The table below lists the density of states near the Fermi level, volume per atom and formation energy of 13 crystals that contain germanium, all calculated with PBEsol in VASP.

| crystal | DOS within 0.2 eV of the Fermi level (states/eV per atom) | volume per atom (Å³) | formation energy (eV/atom) |
|---|---|---|---|
| Ge2Sn (P-3m1) | 0.06 | 26.645 | 0.0416 |
| Ge2SnC (R3m) | 0.08 | 19.231 | 0.4737 |
| Si4Ge3C (Pm) | 0.15 | 18.341 | 0.2877 |
| BaGe2 (CdI2 type) | 0.16 | 26.897 | −0.5792 |
| Si3GeC4 (Pm) | 0.27 | 14.617 | 0.6824 |
| W2Ge3C5 (I-4m2) | 0.36 | 12.313 | 0.5637 |
| PdRu3Ge4 (Pm) | 0.47 | 14.765 | −0.3338 |
| TaV2Ge6 (C222) | 0.52 | 14.817 | −0.2700 |
| AuGe2 (fluorite) | 0.52 | 19.852 | 0.0614 |
| Cu2GeTe2S (P3m1) | 0.58 | 19.212 | −0.0477 |
| VPdGe (P4/nmm) | 0.92 | 14.556 | −0.3068 |
| Fe6RuGe (P4/mmm) | 1.02 | 11.518 | −0.0025 |
| MnCrGe (P6_3/mmc) | 1.32 | 11.875 | 0.0255 |

Crystals with a larger volume per atom tend to have a lower density of states near the Fermi level, though this is a tendency and not a strict rule. An exception to watch for is Cu2GeTe2S. Its volume per atom of 19.212 Å³ is above the 14.617 Å³ of Si3GeC4, and still its density of states near the Fermi level (0.58 states/eV per atom) is higher than that of Si3GeC4 (0.27 states/eV per atom). Split the table in two: the 4 crystals that contain carbon average 0.21 states/eV per atom in density of states near the Fermi level, and the rest average 0.62 states/eV per atom.